For 9 crystals with the rock-salt structure, the density and lattice parameter a were calculated with PET-OMat-S, using UPET, and are collected in the following table.

| crystal | density (g/cm³) | a (Å) |
|---|---|---|
| DyAs | 7.99 | 5.8233 |
| FeSi | 5.44 | 4.6806 |
| YTe | 6.13 | 6.1668 |
| PbO | 10.18 | 5.2610 |
| CaSe | 3.72 | 5.9680 |
| CsBr | 3.49 | 7.3973 |
| CsCl | 3.15 | 7.0812 |
| HoP | 7.26 | 5.6385 |
| CsI | 3.55 | 7.8612 |

Where the lattice parameter a is larger, the density is mostly lower. This does not hold for DyAs and FeSi. The lattice parameter a of DyAs is larger (5.8233 Å against 4.6806 Å), but its density is higher, at 7.99 g/cm³ against 5.44 g/cm³.

The tendency is also broken by CsI and CsCl. Although a larger lattice parameter a is found for CsI (7.8612 Å, compared with 7.0812 Å for CsCl), its density, 3.55 g/cm³, is higher than the 3.15 g/cm³ of CsCl. The 3 crystals that contain caesium have a mean density of 3.40 g/cm³, and the others one of 6.79 g/cm³.